**Crystals that contain oxygen: calculated minimum direct gaps**

For 11 crystals that contain oxygen I computed minimum direct gaps at the SCAN level in VASP 6.6.1. The table gives the values. Before these calculations, I had relaxed the crystal structures with PBE. I derived the mean atomic mass from each formula. It is not a calculated result.

| crystal | mean atomic mass (u) | minimum direct gap (eV) |
|---|---|---|
| CeAl2PbO6 (R32) | 50 | 0.52 |
| ZnSnO3 (R32) | 46 | 1.59 |
| Ga2CdO4 (spinel) | 45 | 2.08 |
| Ba2SrTi3O9 (P4mm) | 43 | 2.73 |
| LaYAl2O6 (Pm) | 38 | 2.79 |
| Nb2Pb4O9 (P-3m1) | 77 | 2.90 |
| CsYHf2O6 (P4/mmm) | 67 | 3.72 |
| ZrHfO4 (P4/mmm) | 56 | 3.81 |
| Mg2SiSnO6 (R3) | 29 | 4.03 |
| ZrHfO4 (Cmmm) | 56 | 4.05 |
| Zr3HfO8 (R-3m) | 48 | 4.14 |

No clear connection between the mean atomic mass and the minimum direct gap shows up in these results. I find the largest minimum direct gap for Zr3HfO8 (4.14 eV) and the smallest for CeAl2PbO6 (0.52 eV). For the 4 crystals that contain hafnium, the minimum direct gap averages 3.93 eV. For all other crystals in the table it averages 2.38 eV.